Values of shear modulus and mean nearest-neighbour distance for crystals of three elements

For 16 crystals of three elements, the table gives the shear modulus and mean nearest-neighbour distance as calculated with PET-MAD-S 1.6 in UPET.

| crystal | shear modulus (GPa) | mean nearest-neighbour distance (Å) |
|---|---|---|
| BaZrIn6 (P4/mmm) | 24.7 | 3.220 |
| Zr4Hf3N7 (Immm) | 131.1 | 2.260 |
| AlCuRu (half-Heusler) | 6.4 | 2.436 |
| Al2GaH9 (P-3m1) | 44.6 | 1.704 |
| AlGa3Bi4 (P-43m) | 23.6 | 2.755 |
| Cu3AsSe4 (Pc) | 13.7 | 2.377 |
| HfPdGe2 (P4/mmm) | 37.6 | 2.800 |
| In3Sb2P (P3m1) | 22.1 | 2.690 |
| Ba2HfSe4 (I4/mmm) | 25.4 | 2.781 |
| Mg10AlTl (C2) | 19.2 | 3.096 |
| VWB4 (Pmma) | 167.4 | 1.930 |
| Sc5InN6 (C2/m) | 144.9 | 2.227 |
| Cs3Br2Cl (P-6m2) | 5.4 | 3.580 |
| SrSnSe2 (Imma) | 28.5 | 3.064 |
| YAlN2 (P3m1) | 42.8 | 1.978 |
| V2SeS (C2/m) | 84.1 | 2.371 |

- The shear modulus and the mean nearest-neighbour distance tend to move in opposite directions across the table.
- An exception is SrSnSe2: its shear modulus is higher than that of Cu3AsSe4 (28.5 GPa against 13.7 GPa), yet its mean nearest-neighbour distance is larger (3.064 Å against 2.377 Å).
- At the extremes of mean nearest-neighbour distance stand Cs3Br2Cl with 3.580 Å and Al2GaH9 with 1.704 Å.